**Crystals that contain sulfur: transverse speed of sound, density, bulk modulus and elastic constant C44**

The table below lists transverse speed of sound, density, bulk modulus and elastic constant C44 for 17 crystals that contain sulfur. All values were calculated with MACE-MPA-0 in MACE 0.3.16.

| crystal | transverse speed of sound (km/s) | density (g/cm³) | bulk modulus (GPa) | C44 (GPa) |
|---|---|---|---|---|
| NbBS4 (I4_1/amd) | 3.095 | 3.6 | 97 | 39.6 |
| Al2GaInS6 (P-3m1) | 2.994 | 3.6 | 87 | 39.4 |
| ZnBeS2 (P-4m2) | 3.619 | 3.3 | 80 | 59.0 |
| Lu2ZnS4 (spinel) | 2.296 | 5.7 | 69 | 35.3 |
| TiMnCu2S4 (I-42m) | 2.159 | 3.8 | 69 | 24.0 |
| Mg4Ta2S9 (P-3c1) | 1.983 | 4.1 | 66 | 10.1 |
| MgZnS2 (P-4m2) | 2.874 | 2.9 | 64 | 33.1 |
| CdPbS2 (P4/mmm) | 1.959 | 6.6 | 54 | 19.7 |
| Bi2SbTe2S (P-3m1) | 1.239 | 7.6 | 50 | 36.5 |
| Mg2HgSeS2 (P3m1) | 1.852 | 4.2 | 49 | 11.6 |
| Mg3HgSe2S2 (P3m1) | 2.108 | 3.9 | 49 | 15.2 |
| Y2Te2S (P-6m2) | 1.890 | 4.4 | 45 | 8.9 |
| InCdSbS (R3m) | 1.787 | 5.1 | 43 | 14.5 |
| Pb3Te2S (I4/mmm) | 1.603 | 7.7 | 38 | 12.2 |
| LaTlSeS (R3m) | 1.748 | 6.0 | 36 | 16.0 |
| In3Te2S (P-3m1) | 1.610 | 6.2 | 32 | 20.0 |
| TaAu3S4 (P-43m) | 1.034 | 7.4 | 26 | 3.4 |

Crystals with a higher transverse speed of sound mostly have a higher bulk modulus as well. It is a tendency, not a strict rule. InCdSbS is one case that doesn't fit. Its transverse speed of sound of 1.787 km/s is higher than the 1.239 km/s of Bi2SbTe2S. Its bulk modulus of 43 GPa is lower than the 50 GPa of Bi2SbTe2S. For the 4 crystals that contain tellurium, I get a mean bulk modulus of 41 GPa. The remaining ones give 61 GPa.

Whether every crystal here can be made is a separate question. These calculations do not answer it, and some of the crystals exist only on paper.